In VASP, with PBE+U, the maximum atomic spin moment and formation energy were calculated for 17 crystals that contain oxygen, and the table reports the results.

\begin{tabular}{lrrr}
\hline
crystal & structure & max. spin moment of an atom (μB) & formation energy (eV/atom) \\
\hline
GdMnGe2O7 & Cmme & 6.84 & -2.530 \\
Eu2ZnO3 & C2/c & 6.73 & -2.615 \\
CsFeW2O8 & P-3c1 & 4.38 & -2.098 \\
CrFe2CoO6 & C2/m & 4.24 & -1.617 \\
MgMn2O4 & Fddd & 3.84 & -2.349 \\
Mn4Cu3BiO12 & Im-3 & 3.80 & -1.541 \\
FeNi4W3O16 & C2 & 3.35 & -1.651 \\
Cr4Sb2O9 & Pbam & 3.08 & -2.015 \\
La3TiCr5O14 & P321 & 2.92 & -2.826 \\
VCrO3F2 & Cmcm & 2.91 & -2.569 \\
Mg2Nb2VO8 & C2/c & 2.62 & -2.962 \\
Rb4Ni2O5 & P2\_1/c & 1.96 & -1.252 \\
CsVSi2O6 & Pmn2\_1 & 1.89 & -2.705 \\
LaVTeO6 & Cc & 1.86 & -2.598 \\
NiAs2O4 & P4\_2/mbc & 1.79 & -1.551 \\
Sr3Ni2O5F2 & I4/mmm & 1.47 & -2.500 \\
V2Cu3O8 & P-1 & 0.50 & -1.665 \\
\hline
\end{tabular}

In this table, the formation energy and the maximum atomic spin moment show no clear relation.